### Calculated values of formation energy, maximum zone-centre phonon frequency without LO shift and mean nearest-neighbour distance across crystals that contain germanium

Using PET-OMat-S as implemented in UPET, we computed the formation energy, maximum zone-centre phonon frequency without LO shift and mean nearest-neighbour distance of 17 crystals that contain germanium. The table below summarizes these values.

```
crystal     structure  formation energy (eV/atom)  max. phonon at Γ, no LO shift (cm⁻¹)  mean nearest-neighbour distance (Å)
SiGe5P8            Pm                        0.19                                484.64                                2.330
SiGe5N8         F-43m                       -0.12                                814.19                                1.898
Si5Ge3           Pmm2                        0.02                                478.62                                2.399
Si5GeSb8           Pm                        0.36                                326.17                                2.661
Si6Ge3C            Cm                        0.19                                613.87                                2.230
Ca2GeSn          Amm2                       -0.64                                191.65                                2.974
Co3PdSi3Ge         Pm                       -0.44                                413.80                                2.319
HfNiSiGe       P2_1/m                       -0.40                                343.68                                2.444
GeAs2Te2S2      I-4m2                        0.13                                234.94                                2.701
Be3GeC2      P6_3/mmc                        0.48                                806.45                                1.979
IrRuSiGe         P4mm                       -0.30                                392.78                                2.554
VGe2Sn          P-4m2                        0.50                                290.69                                2.525
Si5Ge6Sn         Pmm2                        0.05                                393.09                                2.440
In2GeS4         I-4m2                       -0.35                                301.20                                2.549
CoPdGe2          P2_1                       -0.22                                241.15                                2.446
Ge3Sn3Pb4        Imm2                        0.19                                203.23                                2.789
GeSnPb14        P-42m                        0.27                                153.10                                2.947
```

The data give no clear sign that the formation energy depends on the maximum zone-centre phonon frequency without LO shift in this set. With an almost equal maximum zone-centre phonon frequency without LO shift, 814.19 cm⁻¹ for SiGe5N8 and 806.45 cm⁻¹ for Be3GeC2, the two crystals still differ clearly in their formation energy: -0.12 eV/atom against 0.48 eV/atom. The values of the formation energy span from -0.64 eV/atom, found for Ca2GeSn, to 0.50 eV/atom, found for VGe2Sn.